Using GPAW 26.7.0 with PBE+D3(BJ), we calculated the band gaps of 11 crystals that contain zinc. The table summarizes the values. The structures used here come from an earlier relaxation with PBEsol. The mean atomic mass is taken from the formula of each crystal and was not calculated. Measured band gaps are usually larger than those calculated with PBE+D3(BJ).

```
crystal     structure  mean atomic mass (u)  band gap (eV)
LiZn        CsCl type                  36.2           0.00
ZnHgSe2          P3m1                 106.0           0.00
CaZn2Ge2       P4/nmm                  63.2           0.00
ZnAl4CuO8       F-43m                  26.1           0.00
ZnHg2Te3           C2                 141.6           0.38
Zn2InAgSe4      I-42m                  83.7           0.50
ZnTe           P6_422                  96.5           0.54
ZnCdHgS3         P3m1                  79.1           0.63
MgZn2Te3         P3m1                  89.6           1.41
Zn3SeS2          P3m1                  56.5           1.59
ZnGeN2         Pna2_1                  41.5           1.91
```

Knowing the mean atomic mass of a crystal in this table says little about its band gap.